The table below lists the maximum zone-centre phonon frequency without LO shift and lattice parameter a of 8 crystals with the half-Heusler structure that contain silicon, calculated with SevenNet-l3i5 in SevenNet 0.13.0. Unlike the other columns, the mean atomic mass comes from the chemical formula, not from the calculations.

| crystal | max. phonon at Γ, no LO shift (cm⁻¹) | mean atomic mass (u) | a (Å) |
|---|---|---|---|
| PtSiPb | 132.0 | 143.46 | 6.403 |
| HgPtSi | 129.9 | 141.25 | 6.176 |
| CdPtSi | 169.6 | 111.86 | 6.158 |
| TiVSi | 289.3 | 42.30 | 5.950 |
| ZnPtSi | 184.6 | 96.18 | 5.882 |
| NiMoSi | 412.1 | 60.91 | 5.597 |
| CoWSi | 389.8 | 90.29 | 5.557 |
| NiRuSi | 311.5 | 62.62 | 5.473 |

Start with the extremes: the lattice parameter a is largest for PtSiPb, at 6.403 Å, and smallest for NiRuSi, at 5.473 Å. As a rule, the higher the maximum zone-centre phonon frequency without LO shift, the smaller the lattice parameter a, though not without exceptions.

NiRuSi and NiMoSi break the rule: NiMoSi has a higher maximum zone-centre phonon frequency without LO shift (412.1 cm⁻¹ against 311.5 cm⁻¹) and still a larger lattice parameter a (5.597 Å against 5.473 Å). A series in which one element moves down its group shows the lattice parameter a increasing at every step: ZnPtSi 5.882 Å, CdPtSi 6.158 Å, HgPtSi 6.176 Å. The 4 crystals that contain platinum have a mean lattice parameter a of 6.155 Å, the others one of 5.644 Å.